Calculated lattice parameter c and density of crystals of space group Imm2

For 12 crystals of space group Imm2, the lattice parameter c and density were calculated with PBE+D3(BJ), using GPAW 26.7.0, and are listed below.

| crystal | c (Å) | density (g/cm³) |
|---|---|---|
| AlB3P4 | 5.9916 | 2.243 |
| Al2BAs2P | 5.3900 | 3.660 |
| Al2GaAs2P | 5.6044 | 3.820 |
| AlB3As4 | 6.2777 | 3.865 |
| Al3SbAs2 | 5.8218 | 3.944 |
| Al4GaAs5 | 5.6729 | 4.006 |
| Al2InAs2P | 5.7393 | 4.104 |
| Al3Sb2As | 5.9752 | 4.128 |
| Ga3AsP2 | 5.5572 | 4.465 |
| Ga3Sb2As | 5.9735 | 5.446 |
| In3Sb2As | 6.3656 | 5.656 |
| WMo3S8 | 5.4558 | 5.826 |

Within this table, knowing the lattice parameter c of a crystal does not indicate its density. The lattice parameter c is largest for In3Sb2As, at 6.3656 Å, and smallest for Al2BAs2P, at 5.3900 Å.

Replacing one element by the next one down its group gives the series Al3Sb2As 5.9752 Å, Ga3Sb2As 5.9735 Å, In3Sb2As 6.3656 Å. The lattice parameter c does not change in one direction along it. A mean lattice parameter c of 6.0340 Å is found for the 4 crystals that contain antimony, compared with 5.7111 Å for the rest.